Crystals that contain indium: calculated volume per atom, shear modulus and maximum zone-centre phonon frequency without LO shift

Listed below are 11 crystals that contain indium together with their volume per atom, shear modulus and maximum zone-centre phonon frequency without LO shift. These values were obtained from calculations with PET-OMat-S performed in UPET. The mean atomic mass given in the table was not a result of the calculations but followed directly from the chemical formula.

```
crystal      structure  volume per atom (Å³)  shear modulus (GPa)  mean atomic mass (u)  max. phonon at Γ, no LO shift (cm⁻¹)
Al4InN5           Immm                  9.40                  150                 29.28                                 745.8
Lu3InN4         P4/mmm                 13.35                  119                 86.97                                 552.5
V3In2N          P4_132                 14.17                   66                 66.08                                 440.6
La2Sc2InN5        C2/m                 14.67                   70                 55.26                                 548.7
InNi2Sb         Pmn2_1                 16.96                   30                 88.49                                 221.9
Sr2InSbS6         Pmm2                 27.25                   14                 60.42                                 371.3
GaIn2SbP2         Imm2                 27.41                   31                 80.51                                 328.7
BaSrIn4As4       P-3m1                 30.31                   27                 98.39                                 191.9
Ga2In2Sb3As       Pmm2                 31.50                   23                101.16                                 209.8
Ga3InBBi5          R3m                 32.43                   16                137.97                                 439.4
AlIn7Sb5As3       P3m1                 33.12                   20                104.02                                 319.2
```

The shear modulus was highest for Al4InN5, at 150 GPa, and lowest for Sr2InSbS6, at 14 GPa. On the whole, the shear modulus decreased as the volume per atom increased, so that crystals with a larger volume per atom mostly had a lower shear modulus. An exception to this tendency was Ga2In2Sb3As: its volume per atom was larger than that of Sr2InSbS6 (31.50 Å³ against 27.25 Å³), yet its shear modulus was higher (23 GPa against 14 GPa). For the rest of the table the mean shear modulus was 23 GPa, whereas for the 4 crystals that contain nitrogen it was 101 GPa.